### Values of formation energy and volume per atom obtained for crystals of three elements

Using SIESTA with WC, the formation energy and volume per atom were computed for 10 crystals of three elements. The table below summarises the results. The mean atomic mass was determined from the chemical formula and not from the calculations.

```
crystal,structure,formation energy (eV/atom),volume per atom (Å³),mean atomic mass (u)
LiCuO2,C2/m,-1.15,9.274,26
Li5In3O4,C2/m,-1.22,14.919,37
Zr3HfO8,C222,-3.58,14.185,48
NbMoSi4,Cmmm,-0.55,13.976,50
TaNb3P4,C2,-1.08,15.658,73
HfPbO3,Amm2,-2.70,14.106,87
Nb4Sb2O,P-6m2,-0.44,18.528,90
Co3Bi2S2,C2/m,-0.26,17.482,94
Hf2InC,P6_3/mmc,-0.80,17.326,121
Hg3Te2Se,C222,-0.18,33.598,156
```

The table showed a tendency for the volume per atom to be larger in crystals where the mean atomic mass was higher. This tendency did not hold for NbMoSi4 and Li5In3O4. Although NbMoSi4 had the higher mean atomic mass (50 u against 37 u), its volume per atom of 13.976 Å³ was smaller than the 14.919 Å³ of Li5In3O4. Another such case was found for Hf2InC and Nb4Sb2O. Of the two, Hf2InC had the higher mean atomic mass, at 121 u compared with 90 u for Nb4Sb2O, but its volume per atom was smaller, at 17.326 Å³ against 18.528 Å³.